The values below are band gap and layer spacing of 12 sheets that contain tungsten, computed with optB88-vdW as implemented in CP2K 2026.2.

| crystal | form | band gap (eV) | layer spacing (Å) |
|---|---|---|---|
| WSe2 | 3 layers | 1.214 | 6.6757 |
| W2SeS3 | 3 layers | 0.760 | 6.3470 |
| WMoBr4O4 | 2 layers | 0.685 | 8.5238 |
| W2Se3S | 2 layers | 1.230 | 6.5593 |
| HfWSe4 | 2 layers | 0.000 | 6.5645 |
| WTe2 | 3 layers | 0.912 | 7.2150 |
| WS2 | parallel, S over W | 1.370 | 6.2674 |
| WTeS | 2 layers | 0.000 | 6.7752 |
| TaWS4 | 2 layers | 0.000 | 6.1172 |
| VWS4 | 2 layers | 0.000 | 6.0875 |
| NbWS4 | 2 layers | 0.000 | 6.0710 |
| WMoSe4 | 2 layers | 1.255 | 6.6676 |

Sorting by band gap gives no clear order in layer spacing.